Formation energy and band gap of crystals that contain zinc

For 10 crystals that contain zinc I computed the formation energy and band gap using r2SCAN as implemented in GPAW. The values are collected below.

```
crystal	formation energy (eV/atom)	band gap (eV)
Zn2BeSeS2 (Imm2)	-1.00	3.189
Zn2PHSe5 (P-1)	-0.35	2.083
Zn4TeSe3 (P3m1)	-0.76	1.049
ZnS (NiAs type)	-0.66	0.806
Zn2SiGeAs4 (Ama2)	-0.22	0.000
Mg7Zn (P-6m2)	0.01	0.000
ZnAl4Ni (I422)	-0.21	0.000
MgZn (CsCl type)	-0.06	0.000
Zn2Ga5Ge (P3m1)	0.11	0.000
Zn3Si2GeP6 (P31m)	-0.24	0.000
```

There is a tendency for the formation energy to be lower in crystals whose band gap is larger, but it does not hold for every pair. Compare Zn2PHSe5 with Zn4TeSe3: the first has the larger band gap (2.083 eV against 1.049 eV) and still the higher formation energy (-0.35 eV/atom against -0.76 eV/atom). The formation energy ranges from -1.00 eV/atom for Zn2BeSeS2 to 0.11 eV/atom for Zn2Ga5Ge.